The table lists lattice parameter b, band gap, formation energy and lattice parameter c for 8 crystals of space group Cmm2 that contain selenium. All values were calculated with PBEsol in SIESTA.

```
crystal      b (Å)  band gap (eV)  formation energy (eV/atom)  c (Å)
MgCd3Se2S2   8.422          1.282                     −0.7835   5.94
Li3TaTe2Se2  9.392          1.951                     −0.7789   6.39
ZnCd3Se2S2   8.345          0.949                     −0.6067   5.88
NbCu3Se2S2   7.959          1.460                     −0.4986   5.53
TiVW2Se8     8.728          0.000                     −0.4236   6.83
TaCu3Te2Se2  8.241          1.108                     −0.2418   5.73
TaAg3Te2Se2  9.171          1.260                     −0.1987   6.26
TaAu3Te2Se2  8.926          0.909                     −0.0984   6.12
```

A larger lattice parameter c tends to go with a larger lattice parameter b. This is a tendency, not a strict rule. TiVW2Se8 and TaAg3Te2Se2 go against this tendency. TiVW2Se8 has the larger lattice parameter c of the two (6.83 Å against 6.26 Å). Yet its lattice parameter b is smaller: 8.728 Å against 9.171 Å.

Consider TaCu3Te2Se2 5.73 Å, TaAg3Te2Se2 6.26 Å, TaAu3Te2Se2 6.12 Å. Only one element differs, moving down a group, but the lattice parameter c goes up and down. Splitting the table, the 3 crystals that contain sulfur average 5.78 Å in lattice parameter c. The others average 6.27 Å.